Calculations with PET-OMat-S in UPET provide the density, minimum optical phonon frequency and maximum zone-centre phonon frequency without LO shift of the 14 crystals that contain ruthenium compiled below. The mean atomic mass follows from the formula alone and was not calculated.

| crystal | structure | density (g/cm³) | mean atomic mass (u) | min. optical phonon at Γ (cm⁻¹) | max. phonon at Γ, no LO shift (cm⁻¹) |
|---|---|---|---|---|---|
| RuMo2N3 | P-6m2 | 8.983 | 55.83 | -195 | 604.4 |
| Al5CoNi2Ru | Pmm2 | 5.056 | 45.81 | -106 | 395.5 |
| TaNb4Ru5 | P2/m | 10.910 | 105.79 | -87 | 233.9 |
| La2CuRuSb4 | P-4m2 | 7.597 | 116.18 | 27 | 193.2 |
| Pt2RuMo3Si3 | P3m1 | 9.440 | 95.93 | 40 | 330.0 |
| CoPt2RuSi8 | P2/m | 7.097 | 64.57 | 67 | 383.2 |
| Al4Co2RhRu | Pmm2 | 7.073 | 53.72 | 73 | 379.3 |
| HfIrRu2O8 | C2/m | 8.570 | 58.40 | 76 | 727.4 |
| Fe2CoPt2Ru3 | Pmm2 | 13.581 | 108.00 | 94 | 220.4 |
| La2AlRuO6 | R-3 | 7.005 | 50.19 | 94 | 706.6 |
| Al2CoRu | P2_1 | 6.735 | 53.49 | 101 | 404.2 |
| Co2Ni3PdRu2 | Pmm2 | 10.188 | 75.31 | 117 | 234.0 |
| NbAl2Ru3 | Cmmm | 8.616 | 75.01 | 132 | 328.8 |
| CrInCuRu | P4mm | 8.942 | 82.86 | 138 | 214.6 |

The density ranges from 5.056 g/cm³ for Al5CoNi2Ru to 13.581 g/cm³ for Fe2CoPt2Ru3. The data show a tendency for the mean atomic mass to be higher in crystals whose density is higher. Co2Ni3PdRu2 and La2CuRuSb4 depart from this tendency. Co2Ni3PdRu2 has the higher density (10.188 g/cm³ against 7.597 g/cm³), yet its mean atomic mass (75.31 u) is lower than that of La2CuRuSb4 (116.18 u). La2CuRuSb4 has heavier atoms than Co2Ni3PdRu2 and is nonetheless less dense. The explanation is its larger volume per atom, 25.39 Å³ against 12.28 Å³, since density is the mean atomic mass over the volume per atom. For the 5 crystals that contain aluminium, the density averages 6.897 g/cm³. The other crystals average 9.479 g/cm³. Imaginary phonon frequencies are listed in the table as negative values. Each such entry indicates that the structure is not stable in this form.